## Results for point defects in crystals that contain oxygen: maximum gap near the Fermi level and defect formation energy

Calculated with r2SCAN in VASP 6.6.1, the maximum gap near the Fermi level and defect formation energy of 10 point defects in crystals that contain oxygen are collected in the table below.

| crystal | crystal structure | defect | max. gap near the Fermi level (eV) | defect formation energy (eV) |
|---|---|---|---|---|
| GaInO3 | R3c | Ga-on-In antisite, cell of 40 atoms | 2.3 | -0.335 |
| NaLaZr2O6 | Imm2 | La-on-Na antisite, cell of 40 atoms | 4.4 | -0.222 |
| LaYO3 | R32 | La-on-Y antisite, cell of 40 atoms | 4.4 | 0.439 |
| K2TaNbO6 | Amm2 | O interstitial, cell of 31 atoms | 2.4 | 1.783 |
| MnCO3 | R-3c | O interstitial, cell of 41 atoms | 2.8 | 2.611 |
| CaSO4 | Cmcm | O vacancy (site 1 of 2), cell of 47 atoms | 6.1 | 3.248 |
| SnSiO4 | Pc | O vacancy (site 3 of 4), cell of 23 atoms | 3.7 | 3.654 |
| AlGa2InO6 | R3 | O vacancy (site 1 of 2), cell of 39 atoms | 2.6 | 4.561 |
| Na3InP2O8 | C2/m | Na vacancy (6-fold site), cell of 41 atoms | 4.3 | 5.252 |
| CaMo2PbO8 | I-4 | Mo vacancy (site 2 of 2), cell of 23 atoms | 1.3 | 15.250 |

At 15.250 eV, the defect formation energy of the Mo vacancy in CaMo2PbO8 is the highest in the set, and at -0.335 eV, that of the Ga-on-In antisite in GaInO3 is the lowest. The defect formation energy does not follow the maximum gap near the Fermi level in any clear way here. The defects are neutral. Their energies refer to atoms exchanged with the pure elements.